Films with (101) faces: ionisation energy, electron affinity and band gap

I calculated the ionisation energy, electron affinity and band gap of 7 films with (101) faces with PBE, using VASP, and the values are collected in the table below. I should mention that the geometries were relaxed beforehand with PBEsol.

| crystal | crystal structure | film | ionisation energy (eV) | electron affinity (eV) | band gap (eV) |
|---|---|---|---|---|---|
| GeO2(101) | rutile | 4.8 Å | 8.9 | 5.45 | 3.490 |
| BaZn2As2(101) | – | 12 Å, As at the surface | 4.4 | 3.99 | 0.400 |
| Si2Sn(101) | I4_1/amd | 12.0 Å, H-capped | 4.4 | 3.80 | 0.554 |
| Bi2TeO2(101) | I4/mmm | 7.6 Å | 4.1 | 3.08 | 0.990 |
| ZrO2(101) | P4_2/nmc | 8.8 Å | 6.8 | 3.07 | 3.690 |
| HfO2(101) | P4_2/nmc | 8.8 Å | 6.8 | 2.51 | 4.242 |
| BaSrCl4(101) | P4/mmm | 16.3 Å | 7.1 | 1.89 | 5.214 |

BaSrCl4(101) comes out on top in band gap at 5.214 eV, while BaZn2As2(101) sits at the bottom with 0.400 eV. Where the band gap is larger, the electron affinity is mostly smaller. GeO2(101) and Si2Sn(101) don't fit the trend. Although GeO2(101) has the larger band gap (3.490 eV versus 0.554 eV), its electron affinity is larger: 5.45 eV against 3.80 eV.